9 crystals of space group P1 were calculated with PET-OMAD-S in UPET. The table gives their shear modulus and formation energy.

<table>
<tr><th>crystal</th><th>shear modulus (GPa)</th><th>formation energy (eV/atom)</th></tr>
<tr><td>HfTa2Nb2C5</td><td>154</td><td>-0.76</td></tr>
<tr><td>AlGa3InN5</td><td>86</td><td>-0.64</td></tr>
<tr><td>ZnHgSnSeS3</td><td>17</td><td>-0.42</td></tr>
<tr><td>LiZnPTe3Se</td><td>9</td><td>-0.26</td></tr>
<tr><td>CdPb3Te2SeS</td><td>20</td><td>-0.42</td></tr>
<tr><td>TaNbMo2As8</td><td>80</td><td>-0.43</td></tr>
<tr><td>Nb8As5P3</td><td>82</td><td>-0.86</td></tr>
<tr><td>GePbBi2Te5</td><td>16</td><td>-0.17</td></tr>
<tr><td>ZnHgSnSe3S</td><td>17</td><td>-0.39</td></tr>
</table>

Where the formation energy is higher, the shear modulus is usually lower. Compare HfTa2Nb2C5 with Nb8As5P3: formation energy -0.76 eV/atom and -0.86 eV/atom, shear modulus 154 GPa and 82 GPa. Here the higher formation energy comes with the higher shear modulus.

Mean formation energy: -0.28 eV/atom for the 3 entries that contain tellurium, -0.58 eV/atom for the rest. GePbBi2Te5 has the highest formation energy in the table, -0.17 eV/atom, and Nb8As5P3 the lowest, -0.86 eV/atom.